## Crystals that contain rubidium: effective electron mass, mean nearest-neighbour distance and band gap

The table lists the effective electron mass, mean nearest-neighbour distance and band gap of 8 crystals that contain rubidium, calculated with LDA in SIESTA.

```
crystal             electron mass (mₑ)  mean nearest-neighbour distance (Å)  band gap (eV)
Rb2TeBrCl5 (I4mm)                0.394                               2.7840           1.84
RbY2AgF8 (P2/m)                  0.603                               2.2495           2.84
RbNaPb2I6 (P4/mmm)               0.131                               3.3405           1.04
CsRb5Au2Ge8 (Pmm2)               0.649                               2.8623           0.81
RbY2AgF8 (P2_1/m)                0.757                               2.2482           2.69
RbInTe2 (I4/mcm)                 0.248                               3.0251           0.89
RbMg2AsSe (I-4m2)                0.131                               2.6585           0.62
Rb3Ge3I6BrCl2 (Cm)               0.080                               2.8525           0.35
```

Of all entries, the band gap is largest for RbY2AgF8 (P2/m), at 2.84 eV, and smallest for Rb3Ge3I6BrCl2, at 0.35 eV. Where the effective electron mass is larger, the band gap is usually larger too. Compare CsRb5Au2Ge8 and Rb2TeBrCl5: effective electron mass 0.649 mₑ and 0.394 mₑ, band gap 0.81 eV and 1.84 eV. Despite the larger effective electron mass, CsRb5Au2Ge8 has the smaller band gap.

LDA tends to underestimate band gaps relative to experiment.